## Crystals of the Cu3Au type and their calculated Fermi velocity, density of states near the Fermi level, mean nearest-neighbour distance and density

For 10 crystals of the Cu3Au type, the Fermi velocity, density of states near the Fermi level, mean nearest-neighbour distance and density listed in the table are results of calculations carried out with GPAW at the SCAN level.

\begin{tabular}{lrrrr}
\hline
crystal & mean Fermi velocity (×10⁵ m/s) & DOS within 0.2 eV of the Fermi level (states/eV per atom) & mean nearest-neighbour distance (Å) & density (g/cm³) \\
\hline
ScGa3 & 6.55 & 0.411 & 2.88 & 6.3 \\
VPd3 & 3.06 & 0.772 & 2.74 & 10.6 \\
AlCo3 & 3.17 & 0.412 & 2.53 & 7.3 \\
LiPt3 & 6.38 & 0.486 & 2.69 & 17.8 \\
HfRh3 & 4.81 & 0.753 & 2.76 & 13.6 \\
LiAu3 & 7.49 & 0.310 & 2.83 & 15.4 \\
LiGa3 & 13.87 & 0.303 & 2.83 & 5.6 \\
HfIr3 & 5.12 & 0.590 & 2.76 & 21.1 \\
LaPd3 & 7.88 & 0.231 & 2.97 & 10.3 \\
ScPd3 & 4.00 & 0.602 & 2.80 & 9.7 \\
\hline
\end{tabular}

Of the crystals in the table, LaPd3 has the largest mean nearest-neighbour distance, at 2.97 Å, while AlCo3 has the smallest, at 2.53 Å. The data suggest that the Fermi velocity is generally higher in crystals whose mean nearest-neighbour distance is larger. One departure from the trend concerns ScPd3 and LiPt3. Although the mean nearest-neighbour distance of ScPd3 is larger, at 2.80 Å compared with 2.69 Å, its Fermi velocity is lower, 4.00 ×10⁵ m/s against 6.38 ×10⁵ m/s.